This entry collects 9 point defects in crystals that contain sulfur. For each one, the change in volume per atom, density of states near the Fermi level and distance to the site's neighbours were calculated with PBEsol, and the runs were done in the unnamed code.

| crystal | crystal structure | defect | change in volume (%) | DOS within 0.4 eV of the Fermi level (states/eV per atom) | mean distance to neighbours (Å) |
|---|---|---|---|---|---|
| ZnCuS2 | P3m1 | 5.56% P, +2% biaxial strain in the (0001) plane | -0.3 | 0.6 | 2.31 |
| TiS | WC type | V-doped, cell of 36 atoms | -0.6 | 0.3 | 2.42 |
| CoS | NiAs type | Bi-doped, cell of 36 atoms | 6.2 | 0.9 | 2.63 |
| Zr2S | CdI2 type | Cl-doped, cell of 27 atoms | 0.0 | 0.6 | 2.57 |
| Nb3S4 | P6_3/m | Sb-doped, cell of 28 atoms | 4.0 | 0.4 | 2.82 |
| Cr2FeS4 | spinel | Ti-doped, cell of 28 atoms | 0.0 | 0.6 | 2.42 |
| Cu2GeS3 | Imm2 | Bi-doped, cell of 30 atoms | 2.7 | 0.3 | 2.65 |
| InAgS2 | P3m1 | Si-doped, cell of 36 atoms | -1.3 | 0.2 | 2.20 |
| Cu3AsS4 | Pmn2_1 | N-doped, cell of 32 atoms | -3.1 | 0.3 | 1.92 |

Looking down the table, you will see that a larger change in volume per atom mostly comes with a larger distance to the site's neighbours, although not in every case. A case that breaks the pattern is V-doped TiS. Its distance to the site's neighbours of 2.42 Å is larger than the 2.31 Å of ZnCuS2 with 5.56% P, and yet its change in volume per atom, at -0.6 %, is smaller than the -0.3 % of ZnCuS2 with 5.56% P. The change in volume per atom spans a range from -3.1 % for N-doped Cu3AsS4 up to 6.2 % for Bi-doped CoS, which mark the smallest and largest values in the set.